### Band gaps of crystals of space group P3m1

The table below gives band gaps for 7 crystals of space group P3m1, calculated with r2SCAN+D3(BJ) using GPAW. The crystal structures were relaxed beforehand with a different method, r2SCAN. The column with the mean atomic mass was not calculated. It is simply worked out from the chemical formula.

```
crystal    band gap (eV)  mean atomic mass (u)
AlGa2Sb3             0.7                    89
AlGa2As3             1.3                    65
ZnCdHgTe3            0.6                   127
In2SbAs              0.0                   107
In2SbP               0.0                    96
Ga3AsP2              1.7                    58
AlGa2P3              1.9                    43
```

As a rule, the mean atomic mass is lower where the band gap is larger. This is a tendency, not a strict law. ZnCdHgTe3 and In2SbP go against this tendency. ZnCdHgTe3 has the larger band gap of the two (0.6 eV against 0.0 eV), yet its mean atomic mass (127 u) is higher than that of In2SbP (96 u). Take the series AlGa2P3 1.9 eV, AlGa2As3 1.3 eV, AlGa2Sb3 0.7 eV. One element is replaced by the next one down its group each time, and each step lowers the band gap.